The table gives calculated mean nearest-neighbour distance and band gap for 11 crystals that contain tellurium. The calculations were done in the unnamed plane-wave code at the r2SCAN level. The mean atomic mass in the table is not a calculated result, since it follows directly from the formula.

```
crystal     structure  mean nearest-neighbour distance (Å)  mean atomic mass (u)  band gap (eV)
Mg2Cd2TeS3         Pm                                2.510                    62            1.7
Ni3Te2         P2_1/m                                2.522                    86            0.0
CdCu2SiTe4       Aem2                                2.571                    97            0.0
Cd6TeSeS4        C222                                2.587                    84            1.2
Tl2GeTe         I-42d                                2.763                   152            0.0
HfTiTe2         P-62m                                2.843                   120            0.0
Mg2TeSe        P4/mmm                                2.859                    64            1.3
Mg4Te3Se        Pm-3m                                2.922                    70            1.0
Y4As2Te3        P-43m                                2.934                    99            0.3
GeSn4Te5           I4                                2.965                   119            0.6
CuPbTe2        P4/mmm                                2.978                   131            0.0
```

The 3 crystals that contain magnesium have a mean band gap of 1.3 eV, compared with 0.3 eV for the others. In general, the band gap goes down as the mean atomic mass goes up, although not in every case. This does not hold for GeSn4Te5 and Ni3Te2, though: the mean atomic mass of GeSn4Te5 is higher (119 u compared with 86 u), yet its band gap is larger than that of Ni3Te2 (0.6 eV compared with 0.0 eV).